Table of band gaps: crystals of three elements

Below are 7 crystals of three elements. Their band gaps come from revM11 calculations run in VASP. These values rest on structures relaxed earlier with r2SCAN. The mean atomic mass is not a calculated result. It follows directly from the formula.

<table>
<tr><th>crystal</th><th>mean atomic mass (u)</th><th>band gap (eV)</th></tr>
<tr><td>MgZn3S4 (P3m1)</td><td>43.6</td><td>8.469</td></tr>
<tr><td>MgZn3Se4 (P3m1)</td><td>67.0</td><td>7.095</td></tr>
<tr><td>Al6SbP5 (P3m1)</td><td>36.5</td><td>5.096</td></tr>
<tr><td>In6SbP5 (P3m1)</td><td>80.5</td><td>4.087</td></tr>
<tr><td>BSi2As (I-42d)</td><td>35.5</td><td>4.563</td></tr>
<tr><td>Si2BP (I-42d)</td><td>24.5</td><td>5.004</td></tr>
<tr><td>Ga6SbP5 (P3m1)</td><td>57.9</td><td>4.692</td></tr>
</table>

Knowing the band gap of a crystal in this set says little about its mean atomic mass. The largest band gap in the set belongs to MgZn3S4 at 8.469 eV, the smallest to In6SbP5 at 4.087 eV. Replacing one element by the next heavier one of its group lowers the band gap each time: Al6SbP5 5.096 eV, Ga6SbP5 4.692 eV, In6SbP5 4.087 eV. Averaged over the 4 crystals that contain phosphorus, the band gap is 4.720 eV. Over the rest it is 6.709 eV.